# Fermi velocity and volume per atom of crystals of space group F-43m

The table listed the Fermi velocity and volume per atom of 13 crystals of space group F-43m, calculated with PBE in VASP.

\begin{tabular}{lrr}
\hline
crystal & mean Fermi velocity (×10⁵ m/s) & volume per atom (Å³) \\
\hline
Mg2ZnTl & 12.0 & 22.438 \\
YMgInAu & 8.2 & 22.427 \\
InAuPtSn & 8.6 & 20.283 \\
ZrHfAlPt & 2.3 & 18.211 \\
CuAgAuSn & 10.4 & 18.163 \\
AgPd2Sn & 8.8 & 17.307 \\
GaAg2Pt & 10.2 & 16.503 \\
LiMgAuPd & 8.4 & 16.271 \\
TaNiWMo & 2.8 & 15.341 \\
AlAgPtRu & 3.3 & 15.151 \\
CoNi2Ru & 1.8 & 11.963 \\
Mn2NiSi & 1.3 & 11.349 \\
VFeCoSi & 2.0 & 11.270 \\
\hline
\end{tabular}

The table showed a tendency for crystals of larger volume per atom to have a higher Fermi velocity. Not every crystal followed this tendency. YMgInAu, with a volume per atom of 22.427 Å³, had a larger volume per atom than GaAg2Pt (16.503 Å³), yet its Fermi velocity of 8.2 ×10⁵ m/s was lower than the 10.2 ×10⁵ m/s of GaAg2Pt.